## Films that contain strontium: minimum direct gap and electron affinity

The following table gives the minimum direct gap and electron affinity of 7 films that contain strontium, as calculated with HSEsol in VASP. Before these calculations, the structures were relaxed with PBEsol.

| crystal | crystal structure | film | minimum direct gap (eV) | electron affinity (eV) |
|---|---|---|---|---|
| Sr2Zn2AsPF2(100) | – | 8 Å, P at the surface | 1.811 | 2.21 |
| Sr3Zn2S5(001) | – | 15 Å, Zn at the surface | 1.509 | 5.98 |
| SrS(001) | – | 15 Å, Sr at the surface | 3.312 | 1.94 |
| Sr2TiO4(001) | I4/mmm | 6.3 Å | 3.532 | 1.61 |
| SrTe(110) | rock salt | 9.4 Å | 2.577 | 2.38 |
| SrCd2As2(0001) | P-3m1 | 7.3 Å | 1.029 | 3.55 |
| SrF2(111) | fluorite | 16.6 Å | 8.412 | 1.07 |

Of the crystals in the table, Sr3Zn2S5(001) had the largest electron affinity, at 5.98 eV, and SrF2(111) the smallest, at 1.07 eV. On the whole, the electron affinity decreased as the minimum direct gap increased, so that crystals with a larger minimum direct gap mostly had a smaller electron affinity. This did not hold for Sr3Zn2S5(001) and SrCd2As2(0001). The minimum direct gap of Sr3Zn2S5(001), 1.509 eV, exceeded that of SrCd2As2(0001), 1.029 eV, but the electron affinity of Sr3Zn2S5(001) was larger, at 5.98 eV against 3.55 eV.